# Density, mean nearest-neighbour distance, density of states near the Fermi level and formation energy for crystals that contain carbon

For 13 crystals that contain carbon, I calculated the density, mean nearest-neighbour distance, density of states near the Fermi level and formation energy with PBEsol, using VASP 6.6.1. The values are collected below.

| crystal | density (g/cm³) | mean nearest-neighbour distance (Å) | DOS within 0.2 eV of the Fermi level (states/eV per atom) | formation energy (eV/atom) |
|---|---|---|---|---|
| In2Co3Ni3C2 (P-4m2) | 9.2 | 2.056 | 0.80 | -0.0771 |
| VMoC (I-4m2) | 7.6 | 1.995 | 0.70 | -0.2571 |
| ZrCrSiC (R3m) | 5.8 | 2.192 | 0.64 | -0.3526 |
| Co3NiC2 (Pm) | 8.1 | 1.869 | 0.61 | 0.0182 |
| HfTaC (R3m) | 14.0 | 2.192 | 0.60 | -0.6182 |
| Nb2CrCN2 (Imm2) | 7.7 | 2.104 | 0.46 | -0.8012 |
| Ti2MoCN2 (P3m1) | 6.6 | 2.102 | 0.45 | -1.2145 |
| VMnC2 (P-6m2) | 6.5 | 2.009 | 0.34 | -0.1724 |
| Si3Ge2PbC2 (Amm2) | 5.6 | 2.087 | 0.25 | 0.4819 |
| Ag2Sn2C3 (R3m) | 7.5 | 2.215 | 0.25 | 1.1689 |
| MgBC (P-6m2) | 3.0 | 1.921 | 0.17 | -0.0183 |
| ZrSi3Ge2C2 (Cm) | 4.9 | 2.075 | 0.13 | -0.0393 |
| Si3Ge3PbC (P3m1) | 5.3 | 2.253 | 0.13 | 0.3293 |

Comparing the mean nearest-neighbour distance with the density of states near the Fermi level across the table, no consistent relation emerges. With mean nearest-neighbour distances of 1.995 Å and 2.009 Å, VMoC and VMnC2 hardly differ in this respect, whereas their densities of states near the Fermi level of 0.70 states/eV per atom and 0.34 states/eV per atom do. Co3NiC2 shows the smallest mean nearest-neighbour distance (1.869 Å), and Si3Ge3PbC the largest (2.253 Å).